Below are 12 films with (010) faces that contain oxygen with their mean nearest-neighbour distance and band gap. Each value was calculated in CP2K with PBE.

| crystal | crystal structure | film | mean nearest-neighbour distance (Å) | band gap (eV) |
|---|---|---|---|---|
| Nb3W3Se2O10(010) | – | 11 Å, Se at the surface | 2.05 | 0.000 |
| SiGeO4(010) | P2_12_12 | 7.0 Å | 1.72 | 2.589 |
| ZrHfTi2O8(010) | Imm2 | 10.1 Å | 1.92 | 1.784 |
| PbCO3(010) | Pnma | 10.5 Å | 1.55 | 3.354 |
| Sr2ZnWO6(010) | P2_1/c | 11.2 Å | 2.01 | 2.377 |
| RbO(010) | Immm | 11.9 Å | 2.17 | 0.905 |
| YTaO4(010) | P2_1/c | 4.9 Å | 1.93 | 4.343 |
| Hf3Sn3S2O10(010) | – | 10 Å, S at the surface | 2.09 | 0.000 |
| NbRuO4(010) | Cmmm | 9.9 Å | 1.99 | 0.000 |
| Ta2O5(010) | Pmmn | 13.0 Å | 1.90 | 1.182 |
| WMoO4(010) | Cmmm | 14.0 Å | 1.96 | 0.000 |
| CaTi2O5(010) | Pmmn | 17.6 Å | 1.89 | 2.717 |

Among these crystals, the mean nearest-neighbour distance of RbO(010) is largest, at 2.17 Å. The mean nearest-neighbour distance of PbCO3(010) is smallest, at 1.55 Å. Sorting by band gap roughly reverses the order by mean nearest-neighbour distance. Crystals with a larger band gap mostly have a smaller mean nearest-neighbour distance.

One exception is YTaO4(010). It has a larger band gap than SiGeO4(010) (4.343 eV against 2.589 eV), but its mean nearest-neighbour distance is larger (1.93 Å against 1.72 Å). This also happens for RbO(010) and NbRuO4(010). RbO(010) has a larger band gap than NbRuO4(010) (0.905 eV vs. 0.000 eV). Its mean nearest-neighbour distance is still larger than that of NbRuO4(010) (2.17 Å vs. 1.99 Å).